## Films with (10-10) faces that contain oxygen compared by minimum direct gap, ionisation energy, surface energy and electron affinity

This covers 7 films with (10-10) faces that contain oxygen. The minimum direct gap, ionisation energy, surface energy and electron affinity in the table were all obtained from r2SCAN calculations in GPAW.

```
crystal,crystal structure,film,minimum direct gap (eV),ionisation energy (eV),surface energy (J/m²),electron affinity (eV)
SiO2(10-10),R32,4.6 Å,4.47,7.42,1.17,2.97
KAlMo2O8(10-10),P-3m1,9.7 Å,0.78,6.62,2.22,5.96
AlInO3(10-10),P6_3/mmc,5.7 Å,2.11,6.22,1.02,4.11
ZnO(10-10),wurtzite,5.6 Å,1.67,5.93,1.01,4.27
HfGeO4(10-10),P6_3mc,5.2 Å,1.53,5.90,1.23,4.37
MgO(10-10),wurtzite,8.6 Å,3.67,5.67,1.49,2.15
MgZnO2(10-10),R-3m,4.3 Å,1.18,4.16,2.12,2.98
```

As a rule, a larger minimum direct gap goes along with a smaller electron affinity in this table, though it doesn't hold for every pair. ZnO(10-10) and MgZnO2(10-10) go against it. The minimum direct gap of ZnO(10-10) is larger than that of MgZnO2(10-10) (1.67 eV and 1.18 eV), but the electron affinity of ZnO(10-10) is larger: 4.27 eV compared with 2.98 eV.